All values below are calculated results, not measurements: volume per atom and density of 9 crystals of space group I4/mmm that contain sulfur, obtained with PET-MAD-S 1.6 using UPET.

| crystal | volume per atom (Å³) | density (g/cm³) |
|---|---|---|
| ThGeS | 22.43 | 8.3 |
| Ge5Te3S2 | 24.30 | 5.5 |
| Sr3Sc2S6 | 25.67 | 3.2 |
| SrS2 | 26.01 | 3.2 |
| Ba2HfS4 | 27.56 | 5.0 |
| Sn5Te3S2 | 29.60 | 5.8 |
| Sn3Te2S | 30.07 | 5.9 |
| Pb5Te3S2 | 31.91 | 7.7 |
| Nb2S5 | 34.31 | 2.4 |

In this set, volume per atom does not follow density in any clear way. Density is the mean atomic mass divided by the volume per atom. With mass in u and volume in Å³, multiply by 1.6605 to get g/cm³. The substitution series Ge5Te3S2 24.30 Å³, Sn5Te3S2 29.60 Å³, Pb5Te3S2 31.91 Å³ shows volume per atom rising with every step down the group.